### Calculated minimum optical phonon frequency, formation energy and Poisson's ratio of crystals that contain magnesium

Here we summarize MACE-MPA-0 calculations in MACE 0.3.16 of the minimum optical phonon frequency, formation energy and Poisson's ratio for 6 crystals that contain magnesium.

| crystal | structure | min. optical phonon at Γ (cm⁻¹) | formation energy (eV/atom) | Poisson's ratio |
|---|---|---|---|---|
| Mg2In2HgBi | Pm | 10.52 | -0.07 | 0.4219 |
| MgPbO3 | cubic perovskite | -234.74 | -0.95 | 0.3274 |
| Mg2HgTe2Se | I-4m2 | 29.98 | -0.74 | 0.3261 |
| MgSnP | P4/nmm | 38.61 | -0.26 | 0.3199 |
| Mg6ZnCdS8 | Cmmm | 54.37 | -1.19 | 0.2542 |
| Mg2SeS | R-3m | 118.67 | -1.32 | 0.2302 |

The Poisson's ratio is highest for Mg2In2HgBi, with 0.4219, and lowest for Mg2SeS, with 0.2302. On the whole, a higher Poisson's ratio goes with a lower minimum optical phonon frequency, but not in every case.

Compare Mg2In2HgBi and MgPbO3. The Poisson's ratio is higher for Mg2In2HgBi (0.4219 against 0.3274), but the minimum optical phonon frequency of Mg2In2HgBi is higher (10.52 cm⁻¹ against -234.74 cm⁻¹), contrary to the trend. A similar Poisson's ratio does not mean a similar minimum optical phonon frequency. For MgPbO3 and Mg2HgTe2Se the Poisson's ratio is 0.3274 and 0.3261, but the minimum optical phonon frequency is -234.74 cm⁻¹ and 29.98 cm⁻¹.

The table lists imaginary phonon frequencies as negative numbers. A structure with any of these is not stable in the form shown. One caution: calculations of this type do not show which of these crystals can be made, and some of them exist only on paper.